For 14 crystals that contain aluminium the table gives minimum optical phonon frequency and formation energy. The numbers were calculated with PBE, run in VASP 6.6.1. The mean atomic mass column comes from the formula alone, not from the calculations.

| crystal | structure | min. optical phonon at Γ (cm⁻¹) | formation energy (eV/atom) | mean atomic mass (u) |
|---|---|---|---|---|
| YAlIn2N4 | I4/mmm | −296 | −0.447 | 50 |
| ScAlIn2N4 | P4mm | −187 | −0.495 | 45 |
| NbAlSn2O6 | P4/mmm | −160 | −2.074 | 45 |
| Li2AlPb | P4/mmm | −65 | −0.149 | 62 |
| AlGa3 | P4/mmm | 30 | 0.027 | 59 |
| AlGa3Bi2As2 | Cm | 31 | −0.137 | 100 |
| AlGaIn2Sb4 | P-42m | 38 | −0.129 | 102 |
| AlGa3SbP3 | Amm2 | 57 | −0.315 | 56 |
| Al5CuWMo | P4/mmm | 88 | −0.202 | 60 |
| Al5AgS8 | F-43m | 91 | −0.950 | 36 |
| Ba2AlSbO6 | P4/mmm | 107 | −2.368 | 52 |
| YAlAu | half-Heusler | 132 | −0.614 | 104 |
| Al3InN4 | C2/m | 175 | −0.699 | 31 |
| NbAl | P4/mmm | 219 | −0.293 | 60 |

NbAl has the highest minimum optical phonon frequency in the table, 219 cm⁻¹, while YAlIn2N4 has the lowest, −296 cm⁻¹. In this table, minimum optical phonon frequency and formation energy show no clear relation. The 3 crystals that contain nitrogen have a mean minimum optical phonon frequency of −103 cm⁻¹. For the others it is 52 cm⁻¹. A minus sign on a phonon frequency here marks an imaginary frequency. If one shows up, this form of the structure is not stable.